For 16 films with (010) faces, the minimum direct gap, ionisation energy and electron affinity were calculated with LDA, using GPAW, and are collected in the table below. The crystal structures were relaxed beforehand with PBEsol.

```
crystal	crystal structure	film	minimum direct gap (eV)	ionisation energy (eV)	electron affinity (eV)
SrF2(010)	Pnma	5.7 Å	6.14	7.76	1.627
KClO3(010)	–	8 Å, O at the surface	4.95	6.91	1.968
PbCl2(010)	Pnma	9.0 Å	3.34	6.95	3.608
NaHO(010)	P2_1/m	8.4 Å	2.70	4.47	1.820
SiGeN2O(010)	Cc	11.3 Å	2.54	6.72	4.238
ZnBe2CdTe3Se(010)	Cm	8.2 Å	2.18	5.73	3.548
ZrHfSeO3(010)	–	10 Å, Se at the surface	2.11	6.64	4.820
BiSI(010)	Pnma	8.3 Å	1.89	6.22	4.378
ZnGeN2(010)	Pna2_1	9.6 Å	1.71	6.39	4.703
MgSnO2(010)	P2_1/m	7.0 Å	1.70	4.91	3.213
CsInSe3(010)	P2_1/c	11.8 Å	1.52	4.89	3.393
InI(010)	Cmcm	18.7 Å	1.30	4.81	3.564
Ga3InSb2AsP(010)	Cm	8.4 Å	1.17	4.93	4.032
ScAlN2(010)	Pmmn	6.5 Å	1.13	4.30	3.172
AgBiO2(010)	C2/m	8.8 Å	1.11	4.86	3.757
Ge5Te2Se2S(010)	Cm	8.0 Å	0.76	4.88	4.321
```

The ionisation energy mostly follows the minimum direct gap: crystals with a larger minimum direct gap generally show a higher ionisation energy. The trend does not hold for NaHO(010) and Ga3InSb2AsP(010). Although NaHO(010) has the larger minimum direct gap, 2.70 eV compared with 1.17 eV, its ionisation energy of 4.47 eV is lower than that of Ga3InSb2AsP(010), 4.93 eV. If we take only the 3 crystals that contain indium, the mean ionisation energy is 4.88 eV. The crystals outside this group give a mean of 5.90 eV.